Crystals of space group P-3m1 and their transverse speed of sound, Poisson's ratio, elastic constant C13 and mean nearest-neighbour distance

The table lists the transverse speed of sound, Poisson's ratio, elastic constant C13 and mean nearest-neighbour distance of 8 crystals of space group P-3m1. All values were calculated with MACE-MPA-0 in MACE.

| crystal | transverse speed of sound (km/s) | Poisson's ratio | C13 (GPa) | mean nearest-neighbour distance (Å) |
|---|---|---|---|---|
| Au2PtSnO4 | 1.25 | 0.426 | 88.60 | 2.11 |
| MgCdS2 | 2.28 | 0.365 | 44.26 | 2.67 |
| Lu2O3 | 2.30 | 0.350 | 107.49 | 2.22 |
| ZrTaN2 | 3.37 | 0.319 | 208.81 | 2.24 |
| Sr3HfTi2O9 | 4.15 | 0.249 | 103.19 | 2.14 |
| CrMo3N4 | 4.74 | 0.298 | 276.59 | 2.13 |
| Ti2NbN3 | 4.74 | 0.274 | 205.67 | 2.12 |
| VMoAs2 | 3.77 | 0.228 | 130.88 | 2.50 |

In most cases a higher transverse speed of sound goes with a higher elastic constant C13. This is a tendency, not a law. An exception: Sr3HfTi2O9 has a higher transverse speed of sound than ZrTaN2 (4.15 km/s against 3.37 km/s). Its elastic constant C13 is lower all the same (103.19 GPa against 208.81 GPa). The elastic constant C13 ranges from 44.26 GPa for MgCdS2 to 276.59 GPa for CrMo3N4. Crystals that contain nitrogen: 3 entries, mean elastic constant C13 230.36 GPa. All others: mean elastic constant C13 94.88 GPa.